**Computed mean nearest-neighbour distance, density and band gap of crystals with the cubic perovskite structure**

The table holds calculated mean nearest-neighbour distance, density and band gap. It covers 8 crystals with the cubic perovskite structure. The method is PBEsol, and the program is the unnamed code. Unlike the other columns, the mean atomic mass needs no calculation. It is fixed by the formula.

```
crystal  mean nearest-neighbour distance (Å)  mean atomic mass (u)  density (g/cm³)  band gap (eV)
BaTiSe3                               2.7005                  84.4              5.6            0.0
BaTaO3                                2.2035                  73.3              9.0            0.0
TiPbS3                                2.5463                  70.2              5.6            0.0
BaRuO3                                2.1500                  57.3              7.6            0.0
BaTiS3                                2.5749                  56.3              4.3            0.0
BaNbO3                                2.2054                  55.6              6.8            0.0
BaZrO3                                2.2635                  55.3              6.3            3.2
NaTaO3                                2.1361                  50.4              6.8            2.3
```

Where the density is higher, the mean nearest-neighbour distance is usually smaller. BaTaO3 and NaTaO3 are one exception to this. The density of BaTaO3 is higher (9.0 g/cm³ against 6.8 g/cm³). Its mean nearest-neighbour distance is larger (2.2035 Å against 2.1361 Å). The mean nearest-neighbour distance ranges from 2.1361 Å for NaTaO3 to 2.7005 Å for BaTiSe3.

PBEsol tends to give band gaps below the measured values.